# Values of volume per atom and elastic constant C11 across crystals that contain phosphorus

We report the calculated volume per atom and elastic constant C11 of 11 crystals that contain phosphorus. All values come from PBEsol runs in the unnamed code.

| crystal | structure | volume per atom (Å³) | C11 (GPa) |
|---|---|---|---|
| NbNi4P2 | P4_2/mnm | 11.45 | 351.08 |
| Li5MoP2N | P4/mmm | 12.29 | 131.30 |
| TiNbPC | P4/mmm | 12.94 | 396.92 |
| Ta2NbP3 | P-3m1 | 15.78 | 304.52 |
| TaNbP2 | P4/mmm | 15.78 | 295.27 |
| CuGePS | R3m | 18.44 | 142.78 |
| Y3Sc2InP6 | P3m1 | 20.45 | 165.75 |
| Na2CuPS4 | I-4 | 20.46 | 69.51 |
| YP | rock salt | 21.99 | 220.63 |
| BaCd2P2 | P-3m1 | 24.68 | 112.84 |
| BaSrPCl | P4/mmm | 30.28 | 68.34 |

- In most cases, the elastic constant C11 is lower where the volume per atom is larger.
- YP departs from this trend: its volume per atom of 21.99 Å³ exceeds the 12.29 Å³ of Li5MoP2N, yet its elastic constant C11 of 220.63 GPa is higher than the 131.30 GPa of Li5MoP2N.
- A mean volume per atom of 13.99 Å³ is found for the 4 crystals that contain niobium, against 21.23 Å³ for all others.